### Volume per atom and density for crystals that contain niobium

This table gives the volume per atom and density of 12 crystals that contain niobium. The values come from PBEsol+D3(BJ)+ATM calculations run in GPAW. No calculation was needed for the mean atomic mass. The formula determines it.

```
crystal	structure	volume per atom (Å³)	mean atomic mass (u)	density (g/cm³)
NbB2	P6/mmm	8.91	38.2	7.1
SrNbO3	cubic perovskite	12.71	45.7	6.0
Ti3Nb	Cu3Au type	16.26	59.1	6.0
NbCo2	cubic Laves	12.01	70.3	9.7
TiNb	Cmmm	16.29	70.4	7.2
NbRu	Cmmm	14.97	97.0	10.8
NbRu	CsCl type	15.10	97.0	10.7
NbRh	P4/mmm	14.99	97.9	10.8
Nb3In	Pm-3n	17.56	98.4	9.3
NbRu3	Cu3Au type	13.97	99.0	11.8
Nb3Sn	Pm-3n	17.53	99.4	9.4
NbW	Cmmm	16.00	138.4	14.4
```

The mean atomic mass and the density tend to rise together. Where the mean atomic mass is higher, the density is mostly higher too. Against the trend, the density of Nb3Sn is lower than that of NbRu (Cmmm), at 9.4 g/cm³ against 10.8 g/cm³. This holds although the mean atomic mass of Nb3Sn is higher, at 99.4 u against 97.0 u.

The lower density of Nb3Sn comes from the room its atoms take up. Its volume per atom is 17.53 Å³, against 14.97 Å³ for NbRu (Cmmm). The heavier atoms of Nb3Sn do not offset this. Density is mass over volume, so this is the entire reason. Likewise, Nb3In runs against the tendency when compared with NbRu (CsCl type). Its mean atomic mass of 98.4 u is higher than the 97.0 u of NbRu (CsCl type). Its density of 9.3 g/cm³ is lower than the 10.7 g/cm³ of NbRu (CsCl type). The less dense crystal is Nb3In, although its atoms are heavier than those of NbRu (CsCl type). The reason is the volume per atom. It is 17.56 Å³ for Nb3In and 15.10 Å³ for NbRu (CsCl type). For the 3 crystals that contain ruthenium, the density averages 11.1 g/cm³. For all others it averages 8.9 g/cm³.